The density and volume per atom shown here for 6 crystals that contain tin were not measured but calculated, with RPBE as implemented in GPAW. The column for the mean atomic mass was determined by the formula of each compound, not by the calculations.

```
crystal         structure  density (g/cm³)  mean atomic mass (u)  volume per atom (Å³)
SnS             CsCl type            5.428                 75.38                  23.1
SnS                  Cmmm            5.041                 75.38                  24.8
SnTe            rock salt            6.031                123.16                  33.9
CsSnI3   cubic perovskite            3.927                126.46                  53.5
SnSe            rock salt            5.743                 98.84                  28.6
SnO2               rutile            6.517                 50.24                  12.8
```

Crystals with a higher mean atomic mass generally also had a larger volume per atom. The volume per atom ranged from 12.8 Å³ for SnO2 to 53.5 Å³ for CsSnI3.